## A table of crystals that contain titanium with their Fermi velocities

Below are 8 crystals that contain titanium. Their Fermi velocities come from r2SCAN calculations carried out in the unnamed plane-wave code. The structures used here had first been relaxed with PBEsol. The formula alone fixes the mean atomic mass, so this column is not a calculated result.

\begin{tabular}{lrrr}
\hline
crystal & structure & mean Fermi velocity (×10⁵ m/s) & mean atomic mass (u) \\
\hline
TiMoC & R3m & 2.72 & 51.9 \\
TiAu & Pmma & 3.66 & 122.4 \\
TiTaCN & R3m & 7.05 & 63.7 \\
TiW2 & Fmmm & 4.81 & 138.5 \\
TiVSiGe & Pm & 3.75 & 49.9 \\
Ti2CuRh & P4mm & 2.76 & 65.5 \\
TiMo & Cmmm & 4.74 & 71.9 \\
TiMoGe & R3m & 1.93 & 72.1 \\
\hline
\end{tabular}

The Fermi velocity and the mean atomic mass vary here without a clear connection. The highest Fermi velocity belongs to TiTaCN, at 7.05 ×10⁵ m/s. The lowest belongs to TiMoGe, at 1.93 ×10⁵ m/s.